### Elastic constant C33, shear modulus and Poisson's ratio of crystals that contain lithium, calculated values

The table below gives the elastic constant C33, shear modulus and Poisson's ratio of 8 crystals that contain lithium, as calculated with PET-MAD-S 1.6 in UPET 0.3.1.

```json
[
  {"crystal": "Sr2LiPt", "structure": "R3m", "C33 (GPa)": 36.49, "shear modulus (GPa)": 12, "Poisson's ratio": 0.2841},
  {"crystal": "SrLi4Se2Br2", "structure": "P4/mmm", "C33 (GPa)": 39.42, "shear modulus (GPa)": 12, "Poisson's ratio": 0.2927},
  {"crystal": "LiAg4Sb2", "structure": "R-3m", "C33 (GPa)": 51.72, "shear modulus (GPa)": 8, "Poisson's ratio": 0.4137},
  {"crystal": "LiBeAs", "structure": "P6_3/mmc", "C33 (GPa)": 58.14, "shear modulus (GPa)": 36, "Poisson's ratio": 0.2269},
  {"crystal": "LiAl2Cu", "structure": "P-3m1", "C33 (GPa)": 73.33, "shear modulus (GPa)": 30, "Poisson's ratio": 0.1771},
  {"crystal": "LiMgC12", "structure": "P6/mmm", "C33 (GPa)": 120.77, "shear modulus (GPa)": 93, "Poisson's ratio": 0.2308},
  {"crystal": "LiScSeS", "structure": "P-6m2", "C33 (GPa)": 160.69, "shear modulus (GPa)": 17, "Poisson's ratio": 0.3635},
  {"crystal": "Li2SbPO6", "structure": "R-3", "C33 (GPa)": 312.15, "shear modulus (GPa)": 131, "Poisson's ratio": 0.2203}
]
```

Crystals with a higher shear modulus tend, on the whole, to have a lower Poisson's ratio. An exception is found in LiMgC12 and LiAl2Cu. The shear modulus of LiMgC12 is higher (93 GPa against 30 GPa), but its Poisson's ratio, at 0.2308, is higher than that of LiAl2Cu, at 0.1771. Some of these crystals exist only on paper, and calculations of this type do not indicate whether all of them can be produced.